# Maximum shift of a host atom and outward shift of the neighbours of point defects in crystals that contain antimony

The table below lists 18 point defects in crystals that contain antimony with their maximum shift of a host atom and outward shift of the neighbours, all of them calculated with r2SCAN in VASP.

| crystal | crystal structure | defect | max. shift of a host atom (Å) | mean outward shift of neighbours (Å) |
|---|---|---|---|---|
| In3SbAs2 | P3m1 | In-on-Sb antisite, cell of 24 atoms | 0.08 | 0.00 |
| In3SbAsP | Imm2 | P vacancy, cell of 29 atoms | 0.53 | −0.28 |
| In4SbAsP2 | R3m | Sb-on-As antisite, cell of 32 atoms | 0.13 | 0.11 |
| PbSb2O6 | P-31m | Sb vacancy, cell of 26 atoms | 0.31 | 0.24 |
| Al2InSbAs2 | Imm2 | Al-on-As antisite (next to 2 Al and 2 In), cell of 30 atoms | 0.14 | 0.03 |
| AlIn2Sb3 | I-4m2 | Al-on-In antisite, cell of 30 atoms | 0.13 | −0.13 |
| Ga7Sb2As4P | R3m | Sb-on-As antisite (site 2 of 4), cell of 42 atoms | 0.17 | 0.13 |
| GaBSb2 | R3m | Sb-on-Ga antisite, cell of 28 atoms | 0.74 | 0.27 |
| Ga2SbAs | P-4m2 | As vacancy, cell of 31 atoms | 0.24 | −0.20 |
| MnSbSe2I | C2/m | Mn-on-Sb antisite, cell of 30 atoms | 0.22 | −0.08 |
| In3Sb2P | Imm2 | P vacancy, cell of 29 atoms | 0.51 | −0.16 |
| AlGaInSb3 | P3m1 | Al-on-Ga antisite, cell of 24 atoms | 0.01 | 0.01 |
| In6SbAs4P | Pm | In-on-As antisite (site 1 of 4), cell of 24 atoms | 0.17 | 0.12 |
| Ga8Sb2As3P3 | Pm | As-on-Ga antisite (site 2 of 8), cell of 32 atoms | 0.13 | 0.09 |
| Al3In2Sb3P2 | R3m | In vacancy (next to 4 P), cell of 29 atoms | 0.22 | −0.03 |
| MgSb2O6 | P4_2/mnm | Mg vacancy, cell of 35 atoms | 0.09 | 0.06 |
| AlInSbAs | R3m | In-on-As antisite, cell of 28 atoms | 0.34 | 0.21 |
| In5Sb3As2 | R3m | As vacancy (site 1 of 2), cell of 29 atoms | 0.96 | −0.31 |

Of all the crystals here, the maximum shift of a host atom is largest for the As vacancy in In5Sb3As2 (0.96 Å) and smallest for the Al-on-Ga antisite in AlGaInSb3 (0.01 Å). If you try to line up the maximum shifts of a host atom against the outward shifts of the neighbours, no clear pattern comes out for these crystals.